# Screening results: density, volume per atom and formation energy for crystals that contain bismuth

This table brings together the density, volume per atom and formation energy of 10 crystals that contain bismuth. The numbers come from calculations with PBEsol in the unnamed code. Unlike the other columns, the mean atomic mass is taken straight from the formula. The calculations cover every crystal listed, but they don't show whether each one can be made, and some exist only on paper so far.

| crystal | structure | density (g/cm³) | volume per atom (Å³) | formation energy (eV/atom) | mean atomic mass (u) |
|---|---|---|---|---|---|
| Pt2SnBi | P-6m2 | 14.0 | 21.287 | −0.40 | 179.46 |
| InBi | Immm | 9.3 | 28.997 | 0.01 | 161.90 |
| Pb2BiPO6 | P4/mmm | 8.9 | 14.016 | −1.06 | 75.03 |
| MnBiO3 | R3 | 8.7 | 11.875 | −1.45 | 62.38 |
| InAg3Bi2O6 | C2/m | 7.8 | 16.873 | −0.85 | 79.37 |
| La2BiN | P4/nmm | 7.8 | 26.790 | −1.30 | 125.20 |
| InBi | zinc blende | 7.1 | 37.957 | 0.05 | 161.90 |
| La2TiBiO6 | R3 | 6.7 | 15.690 | −2.77 | 63.07 |
| Li2BiSbO6 | R3 | 6.1 | 11.923 | −1.48 | 44.06 |
| K3Li3Bi2 | P-6m2 | 3.5 | 33.339 | −0.30 | 69.51 |

InBi (zinc blende) stands out with the highest formation energy in the table (0.05 eV/atom), and La2TiBiO6 has the lowest formation energy (−2.77 eV/atom). As a rule, though not without exceptions, a crystal with a larger volume per atom in this table also has a higher formation energy. An exception to this trend shows up with La2BiN and InAg3Bi2O6. Although La2BiN has the larger volume per atom of the two (26.790 Å³ against 16.873 Å³), its formation energy is lower, at −1.30 eV/atom against −0.85 eV/atom. La2TiBiO6 does not follow the tendency either. Its volume per atom of 15.690 Å³ is larger than the 11.875 Å³ of MnBiO3, while its formation energy of −2.77 eV/atom is lower than that of MnBiO3, which is −1.45 eV/atom. Splitting the table helps here: crystals that contain oxygen (5 of them) average −1.52 eV/atom in formation energy, the remaining ones −0.39 eV/atom.